**A table of work function and density of states near the Fermi level for films that contain platinum**

Using VASP at the PBEsol level, the work function and density of states near the Fermi level were worked out for 10 films that contain platinum, as the table shows.

```
crystal	crystal structure	film	work function (eV)	DOS within 0.2 eV of the Fermi level (states/eV per atom)
PtRh(10-10)	R-3m	4.7 Å	5.40	1.8
VNiPt(100)	Imm2	5.3 Å	4.74	1.6
LaInPt(10-10)	P-62m	13.2 Å	2.93	0.8
CoPtSeO(11-20)	R3m	7.7 Å	4.95	0.7
Al5Co4Pt(110)	P4/mmm	7.9 Å	4.95	0.7
Cu2Pt(100)	I4/mmm	5.5 Å	5.31	0.7
PdPtSn8(100)	C222	12.9 Å	4.26	0.5
Al7Pt2Rh2(001)	–	9 Å, Pt at the surface	4.72	0.5
PtGe(010)	Pnma	7.4 Å	4.82	0.4
PdPtSi(100)	I-4m2	6.0 Å	4.97	0.2
```

Among these crystals, PtRh(10-10) had the largest work function, at 5.40 eV, and LaInPt(10-10) the smallest, at 2.93 eV. Knowing the density of states near the Fermi level of a crystal here said little about its work function.